The table below gives the basal-plane phonon-limited resistivity at 300 K and elastic constant C11 of 13 crystals that contain copper. All values were obtained from PBEsol calculations carried out in the unnamed code.

```json
[
  {"crystal": "Ti2Al2NiCu2Pt", "structure": "P-4m2", "basal-plane phonon-limited resistivity at 300 K (μΩ cm)": 63.95, "C11 (GPa)": 277},
  {"crystal": "BaGa3Cu", "structure": "I4mm", "basal-plane phonon-limited resistivity at 300 K (μΩ cm)": 19.09, "C11 (GPa)": 107},
  {"crystal": "Cu6RhIr", "structure": "P-6m2", "basal-plane phonon-limited resistivity at 300 K (μΩ cm)": 18.08, "C11 (GPa)": 258},
  {"crystal": "TiTaCu", "structure": "P4/nmm", "basal-plane phonon-limited resistivity at 300 K (μΩ cm)": 17.99, "C11 (GPa)": 215},
  {"crystal": "CoCu2Mo", "structure": "P4mm", "basal-plane phonon-limited resistivity at 300 K (μΩ cm)": 17.69, "C11 (GPa)": 325},
  {"crystal": "In2Ni3Cu", "structure": "P-6m2", "basal-plane phonon-limited resistivity at 300 K (μΩ cm)": 17.17, "C11 (GPa)": 218},
  {"crystal": "TaCuW2", "structure": "P4mm", "basal-plane phonon-limited resistivity at 300 K (μΩ cm)": 15.15, "C11 (GPa)": 385},
  {"crystal": "CuRu5", "structure": "P-6m2", "basal-plane phonon-limited resistivity at 300 K (μΩ cm)": 9.38, "C11 (GPa)": 556},
  {"crystal": "Cu6PtRh", "structure": "P-6m2", "basal-plane phonon-limited resistivity at 300 K (μΩ cm)": 8.71, "C11 (GPa)": 263},
  {"crystal": "Cu2Ir", "structure": "I4/mmm", "basal-plane phonon-limited resistivity at 300 K (μΩ cm)": 8.28, "C11 (GPa)": 347},
  {"crystal": "CuAgSn2", "structure": "P-3m1", "basal-plane phonon-limited resistivity at 300 K (μΩ cm)": 6.99, "C11 (GPa)": 115},
  {"crystal": "AlCuAg2", "structure": "P3m1", "basal-plane phonon-limited resistivity at 300 K (μΩ cm)": 6.58, "C11 (GPa)": 166},
  {"crystal": "AlNiCu2", "structure": "P4/mmm", "basal-plane phonon-limited resistivity at 300 K (μΩ cm)": 6.11, "C11 (GPa)": 213}
]
```

Values of the elastic constant C11 range from 107 GPa for BaGa3Cu to 556 GPa for CuRu5. Within this set, the elastic constant C11 does not vary with the basal-plane phonon-limited resistivity at 300 K in any systematic way.